Here are calculated values for 7 crystals of space group P6_3/mmc, covering density of states near the Fermi level and Fermi velocity, obtained with PBEsol using FLEUR. Before these calculations, all structures had been relaxed with PBE. The mean atomic mass in the table is not a calculated result but follows directly from the formula.

```json
[
  {"crystal": "Ag", "DOS within 0.2 eV of the Fermi level (states/eV per atom)": 0.280, "mean atomic mass (u)": 107.9, "mean Fermi velocity (×10⁵ m/s)": 13.505},
  {"crystal": "Al", "DOS within 0.2 eV of the Fermi level (states/eV per atom)": 0.412, "mean atomic mass (u)": 27.0, "mean Fermi velocity (×10⁵ m/s)": 13.024},
  {"crystal": "NbC", "DOS within 0.2 eV of the Fermi level (states/eV per atom)": 0.467, "mean atomic mass (u)": 52.5, "mean Fermi velocity (×10⁵ m/s)": 5.759},
  {"crystal": "MnSi", "DOS within 0.2 eV of the Fermi level (states/eV per atom)": 0.825, "mean atomic mass (u)": 41.5, "mean Fermi velocity (×10⁵ m/s)": 3.331},
  {"crystal": "TaGe", "DOS within 0.2 eV of the Fermi level (states/eV per atom)": 0.838, "mean atomic mass (u)": 126.8, "mean Fermi velocity (×10⁵ m/s)": 3.909},
  {"crystal": "Co", "DOS within 0.2 eV of the Fermi level (states/eV per atom)": 0.921, "mean atomic mass (u)": 58.9, "mean Fermi velocity (×10⁵ m/s)": 3.229},
  {"crystal": "WP", "DOS within 0.2 eV of the Fermi level (states/eV per atom)": 0.964, "mean atomic mass (u)": 107.4, "mean Fermi velocity (×10⁵ m/s)": 4.007}
]
```

The Fermi velocity and the density of states near the Fermi level broadly run against each other here: where the first is higher, the second is usually lower. This does not hold for WP and MnSi: the Fermi velocity of WP is higher (4.007 ×10⁵ m/s compared with 3.331 ×10⁵ m/s), but its density of states near the Fermi level is higher, 0.964 states/eV per atom against 0.825 states/eV per atom. Ag has the highest Fermi velocity in the table at 13.505 ×10⁵ m/s, while Co has the lowest at 3.229 ×10⁵ m/s.